The values in this table are density and mean nearest-neighbour distance for 15 crystals that contain oxygen, calculated in SevenNet at the SevenNet-l3i5 level.

| crystal | structure | density (g/cm³) | mean nearest-neighbour distance (Å) |
|---|---|---|---|
| RbW2O6 | Fm-3m | 7.358 | 2.07 |
| HfO2 | Pbcn | 9.365 | 2.05 |
| MgZn6CdO8 | Cm | 5.280 | 2.01 |
| ZrTiO4 | I-4m2 | 4.222 | 2.00 |
| SrCu3Ru4O12 | Im-3 | 6.830 | 1.99 |
| LuYAl2O6 | Imm2 | 6.684 | 1.97 |
| HfTiV2O8 | Immm | 5.749 | 1.96 |
| LiCoO2 | R-3m | 5.339 | 1.95 |
| LuAlO3 | R3c | 8.045 | 1.95 |
| CaMgMnO4 | I4mm | 3.828 | 1.94 |
| CuGeO3 | R-3 | 6.065 | 1.92 |
| ZrHfSi2O8 | Cm | 5.241 | 1.79 |
| Li2Si2O5 | Ccc2 | 2.356 | 1.70 |
| AlPO4 | P2_1 | 2.063 | 1.57 |
| CaCO3 | R-3c | 2.615 | 1.52 |

The mean nearest-neighbour distance is largest for RbW2O6, with 2.07 Å, and smallest for CaCO3, with 1.52 Å. In most cases, a crystal whose mean nearest-neighbour distance is larger also has a density that is higher. MgZn6CdO8 goes against this. Its mean nearest-neighbour distance is larger than that of LuAlO3 (2.01 Å against 1.95 Å), yet its density is lower (5.280 g/cm³ against 8.045 g/cm³). Another exception shows up when ZrTiO4 is compared with CuGeO3. The mean nearest-neighbour distance of ZrTiO4 is larger, 2.00 Å against 1.92 Å, yet its density is lower: 4.222 g/cm³ for ZrTiO4 and 6.065 g/cm³ for CuGeO3. A similar mean nearest-neighbour distance does not mean a similar density. LuAlO3 has 1.95 Å and CaMgMnO4 has 1.94 Å, yet the densities are 8.045 g/cm³ and 3.828 g/cm³.